# Computed maximum shift of a host atom, outward shift of the neighbours and defect formation energy of point defects in crystals that contain palladium

What follows is a table of 8 point defects in crystals that contain palladium with their maximum shift of a host atom, outward shift of the neighbours and defect formation energy. None of the values is measured. All were calculated at the PET-OMAD-S level using UPET.

| crystal | crystal structure | defect | max. shift of a host atom (Å) | mean outward shift of neighbours (Å) | defect formation energy (eV) |
|---|---|---|---|---|---|
| PdPtW | Imm2 | W-on-Pd antisite, −1.2% biaxial strain in the (001) plane, cell of 27 atoms | 0.033 | -0.009 | 0.9 |
| ScPdSb | half-Heusler | Pd-on-Sc antisite, cell of 24 atoms | 0.054 | 0.054 | 3.1 |
| LaScPd6 | P4/mmm | Sc vacancy, cell of 31 atoms | 0.065 | -0.037 | 5.1 |
| Ca2Pd3Ge | R-3m | Ca-on-Ge antisite, cell of 24 atoms | 0.120 | 0.102 | 2.2 |
| InPd5P | P4/mmm | Pd-on-P antisite, cell of 28 atoms | 0.131 | 0.130 | 4.0 |
| SrPd2Ge2 | I4/mmm | Ge vacancy, cell of 24 atoms | 0.337 | 0.278 | 2.0 |
| PdRuSi4 | R-3m | Ru vacancy, cell of 23 atoms | 0.464 | -0.169 | 2.1 |
| La7PdRuTe2 | Cm | La vacancy (site 1 of 7), cell of 32 atoms | 0.840 | -0.085 | 1.3 |

No crystal in the table exceeds the Ge vacancy in SrPd2Ge2 in outward shift of the neighbours, which reaches 0.278 Å there, and none falls below the Ru vacancy in PdRuSi4, at -0.169 Å. If we set the outward shift of the neighbours against the maximum shift of a host atom, no clear pattern emerges for these crystals. The defects carry no charge, and the energies assume that atoms are exchanged with the pure elements.